The table below lists the longitudinal speed of sound, density and elastic constant C12 of 9 crystals of three elements. All values were calculated with PET-OMat-S in UPET.

```
crystal,structure,longitudinal speed of sound (km/s),density (g/cm³),C12 (GPa)
ZnAl2O4,spinel,8.605,4.452,143
CdCuO2,P3m1,4.456,6.146,85
La2FeO4,I4/mmm,5.163,6.773,69
ZnHg3Se4,P-43m,3.082,7.066,39
Mn2CoSi,F-43m,7.051,7.332,159
Cr6InSi,Pm-3,6.383,7.415,117
Ni2AgRh,P3m1,4.895,10.092,135
TiTa2C2,R-3m,6.008,11.515,116
HfRuN2,P4/mmm,6.009,11.798,243
```

As a general tendency, the elastic constant C12 and the longitudinal speed of sound rise together: crystals whose elastic constant C12 is higher usually have a higher longitudinal speed of sound. TiTa2C2 and Ni2AgRh are one counterexample. The elastic constant C12 of Ni2AgRh (135 GPa) is higher than that of TiTa2C2 (116 GPa), but the longitudinal speed of sound of Ni2AgRh (4.895 km/s) is lower than that of TiTa2C2 (6.008 km/s).